## Calculated densities of states near the Fermi level of crystals that contain gold

For this exercise we computed the densities of states near the Fermi level of 8 crystals that contain gold with optB88-vdW, using SIESTA 5.4.2, and collected the results in the following table. The structures entering these calculations come from an earlier relaxation with PBE. The mean atomic mass is included for comparison. It follows from the formula rather than from any calculation.

```
crystal	DOS within 0.2 eV of the Fermi level (states/eV per atom)	mean atomic mass (u)
Zr3Au (Pm-3n)	1.1	118
FeAu4 (R-3m)	0.6	169
Cs2AuF4 (I4/mmm)	0.4	77
Tl2Au (I4/mcm)	0.4	202
GaAu (Pnma)	0.3	133
InAu2 (Amm2)	0.3	170
TaAuPb2O6 (Fm-3m)	0.3	89
Sr2AgAuAs2 (P-6m2)	0.0	105
```

If you compare the mean atomic mass with the density of states near the Fermi level, you will not find a consistent pattern in this table. The density of states near the Fermi level is highest for Zr3Au, at 1.1 states/eV per atom, and lowest for Sr2AgAuAs2, at 0.0 states/eV per atom.